## Computed defect formation energy, maximum shift of a host atom and maximum gap near the Fermi level for point defects in crystals that contain molybdenum

Here are 12 point defects in crystals that contain molybdenum. Their defect formation energy, maximum shift of a host atom and maximum gap near the Fermi level were calculated with PBE+D3(BJ) in the unnamed plane-wave code.

| crystal | crystal structure | defect | defect formation energy (eV) | max. shift of a host atom (Å) | max. gap near the Fermi level (eV) |
|---|---|---|---|---|---|
| WMoS4 | P-6m2 | W-on-Mo antisite, cell of 24 atoms | 0.15 | 0.00 | 0.8 |
| Mo4SeS7 | P3m1 | S-on-Se antisite, cell of 48 atoms | -0.59 | 0.02 | 0.7 |
| WMoSeS3 | P3m1 | O interstitial, cell of 25 atoms | 1.63 | 0.75 | 0.6 |
| WMoO4 | P-6m2 | O interstitial, cell of 25 atoms | 3.02 | 0.67 | 0.6 |
| W3MoSeS7 | P3m1 | S vacancy (site 4 of 7), cell of 47 atoms | 3.55 | 0.05 | 0.4 |
| WMo3Se6S2 | P3m1 | Se vacancy (site 4 of 6), cell of 35 atoms | 2.95 | 0.04 | 0.4 |
| MoSeS | P-6m2 | Se vacancy, cell of 23 atoms | 2.86 | 0.06 | 0.3 |
| W3MoS8 | Pmm2 | S-on-W antisite (site 2 of 3), cell of 24 atoms | 5.72 | 0.06 | 0.3 |
| WMoSe3S | Cm | Se interstitial, cell of 25 atoms | 3.22 | 1.02 | 0.3 |
| WMo3Se8 | P-6m2 | Se vacancy (site 3 of 4), cell of 35 atoms | 3.10 | 0.05 | 0.3 |
| WMo3S8 | Pmm2 | S vacancy (site 1 of 4), cell of 23 atoms | 3.38 | 0.04 | 0.3 |
| WMoSe2S2 | P-6m2 | S vacancy, cell of 23 atoms | 3.74 | 0.04 | 0.3 |

The S-on-W antisite in W3MoS8 tops the table in defect formation energy with 5.72 eV, while the S-on-Se antisite in Mo4SeS7 sits at the bottom with -0.59 eV. The maximum gap near the Fermi level and the defect formation energy tend to move in opposite directions: larger maximum gap near the Fermi level, lower defect formation energy. Compare the S vacancy in W3MoSeS7 and the Se vacancy in MoSeS: the maximum gap near the Fermi level of the S vacancy in W3MoSeS7 is larger (0.4 eV against 0.3 eV), while its defect formation energy is higher (3.55 eV against 2.86 eV). Energies refer to neutral defects, and the pure elements serve as the reservoir for exchanged atoms.